Crystals of space group P2 that contain nickel: lattice parameter c and Young's modulus

Below are 7 crystals of space group P2 that contain nickel. For each, the lattice parameter c and Young's modulus are given. The values come from MACE-MPA-0 calculations in MACE 0.3.16.

| crystal | c (Å) | Young's modulus (GPa) |
|---|---|---|
| Co4NiCu3 | 4.37 | 215.04 |
| Co2NiCu3Ir2 | 4.54 | 214.42 |
| NiCu3Ir4 | 4.61 | 242.25 |
| HfTa2NiO8 | 5.13 | 186.16 |
| Mg6CoNi2 | 5.17 | 66.40 |
| ZrHfCo3NiSi4 | 5.51 | 243.39 |
| ZrHfCoNi3Si4 | 5.55 | 216.23 |

ZrHfCoNi3Si4 has the largest lattice parameter c in the table, 5.55 Å. Co4NiCu3 has the smallest lattice parameter c, 4.37 Å. No consistent relation between the Young's modulus and the lattice parameter c appears in this set. Crystals that contain copper: 3 entries, mean lattice parameter c 4.51 Å. All others: mean lattice parameter c 5.34 Å. A close Young's modulus does not imply a close lattice parameter c. For Co4NiCu3 the values are 215.04 GPa and 4.37 Å. For ZrHfCoNi3Si4 they are 216.23 GPa and 5.55 Å.

These calculations do not show whether all of these crystals can be made. Some exist only on paper.